**The mean nearest-neighbour distance, band gap, electron affinity and ionisation energy of films that contain gallium**

The table below lists the mean nearest-neighbour distance, band gap, electron affinity and ionisation energy of 13 films that contain gallium, all calculated with r2SCAN in VASP.

| crystal | crystal structure | film | mean nearest-neighbour distance (Å) | band gap (eV) | electron affinity (eV) | ionisation energy (eV) |
|---|---|---|---|---|---|---|
| Ga2InAs3(010) | Imm2 | 6.2 Å | 2.4782 | 0.4 | 4.9 | 5.23 |
| ZnGa2S4(101) | I-42m | 14.0 Å | 2.2465 | 2.4 | 4.2 | 6.58 |
| AlGaIn3P5(11-20) | R3m | 6.1 Å | 2.4121 | 0.9 | 4.7 | 5.60 |
| GaAgSe2(110) | I-42d | 8.4 Å | 2.4257 | 1.8 | 4.1 | 5.93 |
| GaAlN2(100) | Pca2_1 | 10.9 Å | 1.8503 | 2.6 | 3.3 | 5.84 |
| Al2GaInSb2P2(010) | Cm | 8.3 Å | 2.4487 | 1.2 | 3.7 | 4.91 |
| Ga6SbAs5(10-10) | P31m | 12.1 Å | 2.4484 | 1.3 | 3.8 | 5.14 |
| Ga2O3(100) | C2/m | 17.9 Å | 1.8679 | 2.9 | 4.4 | 7.31 |
| GaAgO2(11-20) | R-3m | 9.0 Å | 1.9614 | 1.1 | 4.3 | 5.39 |
| GaSb(110) | zinc blende | 11.0 Å | 2.6426 | 0.7 | 4.0 | 4.70 |
| AlGa2N3(100) | Cmc2_1 | 14.2 Å | 1.8857 | 2.8 | 3.4 | 6.15 |
| AlGa4Sb5(100) | Imm2 | 8.8 Å | 2.6459 | 0.9 | 3.9 | 4.81 |
| AlGa2Sb2As(100) | Imm2 | 8.6 Å | 2.5488 | 0.7 | 4.1 | 4.88 |

As a broad tendency, the crystals with the larger mean nearest-neighbour distance are those with the lower ionisation energy, but the tendency admits exceptions. The tendency does not hold for ZnGa2S4(101) and GaAlN2(100). Here the crystal with the larger mean nearest-neighbour distance, ZnGa2S4(101) (2.2465 Å against 1.8503 Å), has the higher ionisation energy: 6.58 eV against 5.84 eV.